Using VASP 6.6.1 with HLE16, we computed the band gap, effective electron mass and effective hole mass of 11 crystals of four elements, and the table reports the results. The geometries were taken from a preceding relaxation with HSE06.

```
crystal	band gap (eV)	electron mass (mₑ)	hole mass (mₑ)
Zn2GeSnO6 (R3)	3.098	0.3	3.70
Cd2CuAg3I8 (C2)	3.000	0.6	1.44
CdCuAgI4 (I-4)	2.924	0.6	1.21
Cd2Cu3AgI8 (C2)	2.822	0.6	1.15
SiGe2Sn3N8 (Cm)	0.998	0.2	0.92
Si2GeSn3N8 (Cm)	1.564	0.2	0.83
BaSr3Sb2O (I4mm)	1.553	0.3	0.42
BaCa3Sb2O (I4mm)	1.399	0.3	0.38
B8SbAsP6 (Amm2)	1.578	0.3	0.29
GaBAsP (Pmm2)	0.943	0.3	0.25
AlGa2As2P (Imm2)	1.612	0.1	0.24
```

- The band gap ranges from 0.943 eV for GaBAsP to 3.098 eV for Zn2GeSnO6.
- A larger effective hole mass is mostly accompanied by a larger band gap in this set, though not in every case.
- An example that departs from the trend is SiGe2Sn3N8. Its effective hole mass of 0.92 mₑ lies above the 0.24 mₑ of AlGa2As2P, yet its band gap is smaller: 0.998 eV against 1.612 eV.
- A mean band gap of 2.915 eV is found for the 3 crystals that contain cadmium, compared with 1.593 eV for the rest.